Listed are 8 crystals of space group Pmmm together with their formation energy, maximum atomic spin moment and Fermi velocity. The values were calculated in VASP 6.6.1 with LDA.

| crystal | formation energy (eV/atom) | max. spin moment of an atom (μB) | mean Fermi velocity (×10⁵ m/s) |
|---|---|---|---|
| Ni3Pt | −0.02 | 0.633 | 2.2 |
| Co2NiPt | −0.01 | 1.618 | 2.8 |
| FeCoNiPt | −0.09 | 2.680 | 3.6 |
| MnCoNiPt | −0.08 | 2.581 | 2.7 |
| Fe2PdPt | −0.06 | 2.701 | 4.1 |
| InNi3 | −0.03 | 0.001 | 2.3 |
| MnCoNi2 | 0.05 | 1.305 | 1.8 |
| Fe2CoNi | 0.01 | 1.697 | 2.0 |

With 4.1 ×10⁵ m/s, Fe2PdPt shows the highest Fermi velocity of the set, while MnCoNi2, with 1.8 ×10⁵ m/s, shows the lowest. Crystals with a higher formation energy tend, on the whole, to have a lower Fermi velocity. Co2NiPt and InNi3 illustrate that the relation is not strict: Co2NiPt has the higher formation energy of the two (−0.01 eV/atom against −0.03 eV/atom), yet the higher Fermi velocity (2.8 ×10⁵ m/s against 2.3 ×10⁵ m/s). For the subset of 5 crystals that contain platinum, the average Fermi velocity amounts to 3.1 ×10⁵ m/s, whereas the other crystals give an average of 2.0 ×10⁵ m/s.